Below you'll find ionisation energy, surface energy, electron affinity and minimum direct gap of 15 films that contain potassium, as calculated with PBEsol in the unnamed code.

```
crystal            crystal structure    film  ionisation energy (eV)  surface energy (J/m²)  electron affinity (eV)  minimum direct gap (eV)
KNa2Cl3(010)                    Immm  14.8 Å                    6.44                   0.13                    1.51                      4.9
KBrO3(11-20)                     R3m  17.8 Å                    6.42                   0.16                    2.60                      3.8
KAuS(100)                       Cmcm   9.4 Å                    4.30                   0.21                    2.38                      1.9
K4HfCS6(010)                    Imm2  11.3 Å                    4.91                   0.22                    3.19                      1.8
K4PdPt(11-20)                   R-3m   5.4 Å                    2.76                   0.22                    1.77                      1.1
KNaSe(110)              half-Heusler  12.9 Å                    3.99                   0.24                    2.17                      1.9
K2PtC2(11-20)                  P-3m1   5.1 Å                    1.36                   0.31                    0.56                      1.0
Cs3K2AgSb2(11-20)               R-3m   9.3 Å                    2.61                   0.31                    2.34                      0.3
K4ZnP2(11-20)                   R-3m  11.2 Å                    2.75                   0.31                    2.10                      0.7
K2O(110)                antifluorite  11.2 Å                    2.52                   0.36                    1.34                      1.3
K2BiSbTe4(010)                  C2/m  11.2 Å                    4.37                   0.37                    3.45                      0.9
K2HfSb2S6(10-10)                 P-3  17.6 Å                    4.20                   0.42                    2.63                      1.6
KSbO3(10-11)                     R-3   9.1 Å                    4.73                   0.65                    2.22                      2.5
KLaTiO4(100)                  P4/nmm   5.7 Å                    4.28                   0.95                    1.91                      2.6
KLaHf2O6(100)                  I-42m   5.7 Å                    5.29                   1.05                    1.56                      3.9
```

For KNa2Cl3(010) the surface energy is 0.13 J/m², the lowest in the set, whereas KLaHf2O6(100) reaches 1.05 J/m², the highest. No clear trend links ionisation energy to surface energy in this set. Splitting the table, the 5 crystals that contain oxygen average 0.63 J/m² in surface energy, and the others 0.27 J/m².